Here we give the electron affinity, ionisation energy and minimum direct gap of 11 films that contain gallium. The values come from HSEsol calculations in VASP. We did not relax the structures again. They had been relaxed with PBE before.

```
crystal	crystal structure	film	electron affinity (eV)	ionisation energy (eV)	minimum direct gap (eV)
Sc2GaN3(10-10)	P-3m1	10.9 Å	3.040	4.99	2.181
MgAlGaO4(11-20)	R3m	4.8 Å	3.390	7.69	4.297
Ga4InAs5(100)	Imm2	4.1 Å	3.518	5.72	2.238
LiGaTe2(110)	I-42d	9.1 Å	3.655	6.21	2.683
AlGa2Sb3(100)	Imm2	4.4 Å	3.685	5.43	1.960
GaInSbAs(11-20)	R3m	8.8 Å	3.825	5.17	1.343
GaIn2SbAs2(11-20)	P3m1	8.8 Å	3.916	5.26	1.347
Al2GaSbAs2(11-20)	P3m1	8.4 Å	3.976	5.51	1.868
GaCuSe2(110)	I-42d	10.1 Å	4.109	5.98	1.869
GaInSb2(11-20)	R3m	6.8 Å	4.394	5.04	0.962
GaIn2N3(100)	I-4m2	6.9 Å	4.662	6.08	1.418
```

Crystals with a larger electron affinity mostly have a smaller minimum direct gap. There are exceptions. Compare GaCuSe2(110) and GaInSbAs(11-20): electron affinity 4.109 eV and 3.825 eV, minimum direct gap 1.869 eV and 1.343 eV. Here the crystal with the larger electron affinity has the larger minimum direct gap, against the trend. The same happens with LiGaTe2(110) and Sc2GaN3(10-10). Here LiGaTe2(110) has the larger electron affinity (3.655 eV, while Sc2GaN3(10-10) has 3.040 eV). Still, LiGaTe2(110) has the larger minimum direct gap: 2.683 eV against 2.181 eV. MgAlGaO4(11-20) has the largest minimum direct gap in the table, 4.297 eV. GaInSb2(11-20) has the smallest, 0.962 eV.